Here we report calculated density, mean nearest-neighbour distance and formation energy for 11 crystals that contain iron. All values come from MACE-MPA-0 calculations run in MACE.

\begin{tabular}{lrrrr}
\hline
crystal & structure & density (g/cm³) & mean nearest-neighbour distance (Å) & formation energy (eV/atom) \\
\hline
CaFe2P2 & I4/mmm & 4.803 & 2.3617 & -0.854 \\
Fe3Co3AsP2 & Pm & 7.887 & 2.2586 & -0.399 \\
MnFeB & Fmmm & 7.730 & 2.1256 & -0.346 \\
Mn2FeGe & F-43m & 8.359 & 2.4867 & -0.096 \\
MnFe2CoNi8 & P4/mmm & 8.559 & 2.4965 & -0.078 \\
FeGe & NiAs type & 8.063 & 2.4453 & -0.003 \\
Fe3Ni & R-3m & 8.019 & 2.4750 & 0.023 \\
Mn3Fe5Pt2 & R-3m & 10.827 & 2.4611 & 0.026 \\
Fe3Cu5 & P4mm & 8.378 & 2.5360 & 0.104 \\
FeRu & CsCl type & 10.004 & 2.5671 & 0.152 \\
FeGePb & Pbcm & 9.904 & 2.6669 & 0.201 \\
\hline
\end{tabular}

At the top end of the mean nearest-neighbour distance values sits FeGePb with 2.6669 Å. At the bottom end is MnFeB with 2.1256 Å. Broadly, where the formation energy is higher, the mean nearest-neighbour distance is larger too. The trend does not hold for Mn3Fe5Pt2 and MnFe2CoNi8. Although the formation energy of Mn3Fe5Pt2 is higher (0.026 eV/atom versus -0.078 eV/atom), its mean nearest-neighbour distance (2.4611 Å) is smaller than that of MnFe2CoNi8 (2.4965 Å).